This table lists the maximum gap near the Fermi level and distance to the site's neighbours of 11 sulfur-doped crystals. The values were calculated with r2SCAN in VASP.

```
crystal   crystal structure                     defect  max. gap near the Fermi level (eV)  mean distance to neighbours (Å)
CsRbIBr              P4/mmm  S-doped, cell of 32 atoms                                2.64                            3.673
Na3ClO                Pm-3m  S-doped, cell of 40 atoms                                2.85                            3.053
In2AsP                   Cm  S-doped, cell of 24 atoms                                0.24                            2.666
AlGa2As3             Cmc2_1  S-doped, cell of 24 atoms                                1.17                            2.471
Zn4CdSe5                R3m  S-doped, cell of 30 atoms                                1.58                            2.464
Sr2In2O5               Ima2  S-doped, cell of 36 atoms                                1.53                            2.459
GaAlP2                 P3m1  S-doped, cell of 36 atoms                                1.82                            2.443
AlInO3                  R32  S-doped, cell of 40 atoms                                2.68                            2.277
SiC                wurtzite  S-doped, cell of 36 atoms                                2.28                            2.220
CdP2                 I4_122  S-doped, cell of 24 atoms                                0.84                            2.180
Si3N4                 I-43d  S-doped, cell of 28 atoms                                3.54                            2.111
```

S-doped CsRbIBr has a distance to the site's neighbours of 3.673 Å. This is the largest distance to the site's neighbours in the table. S-doped Si3N4 has the smallest distance to the site's neighbours, at 2.111 Å. Knowing the maximum gap near the Fermi level of a crystal in this table does not help much to guess its distance to the site's neighbours. A similar maximum gap near the Fermi level does not mean a similar distance to the site's neighbours. S-doped CsRbIBr and S-doped AlInO3 show this with a maximum gap near the Fermi level of 2.64 eV and 2.68 eV, but a distance to the site's neighbours of 3.673 Å and 2.277 Å.